For 6 crystals of space group P2_1/c that contain selenium, the table gives volume per atom and density as calculated with rev-vdW-DF2 in VASP 6.6.1. Unlike the other columns, the mean atomic mass comes from the formula, not from the calculations.

| crystal | volume per atom (Å³) | mean atomic mass (u) | density (g/cm³) |
|---|---|---|---|
| PdSeS | 20.44 | 72.48 | 5.9 |
| PdPtSe4 | 22.27 | 102.90 | 7.7 |
| Ge2SeS | 22.29 | 64.07 | 4.8 |
| GeSnSe2 | 25.42 | 87.32 | 5.7 |
| Sn2SeS | 26.03 | 87.11 | 5.6 |
| Se | 29.43 | 78.97 | 4.5 |

As a rule, a larger volume per atom goes with a lower density in this table. Against the trend, the density of PdPtSe4 (7.7 g/cm³) is higher than that of PdSeS (5.9 g/cm³), even though the volume per atom of PdPtSe4 is larger, 22.27 Å³ against 20.44 Å³. In PdPtSe4 the atoms take up more room than in PdSeS, yet PdPtSe4 is denser. The heavier average atom accounts for this: 102.90 u for PdPtSe4 against 72.48 u for PdSeS, and density is mean atomic mass over volume per atom. PdPtSe4 and Ge2SeS have nearly the same volume per atom, 22.27 Å³ and 22.29 Å³, yet clearly different values of density: 7.7 g/cm³ and 4.8 g/cm³.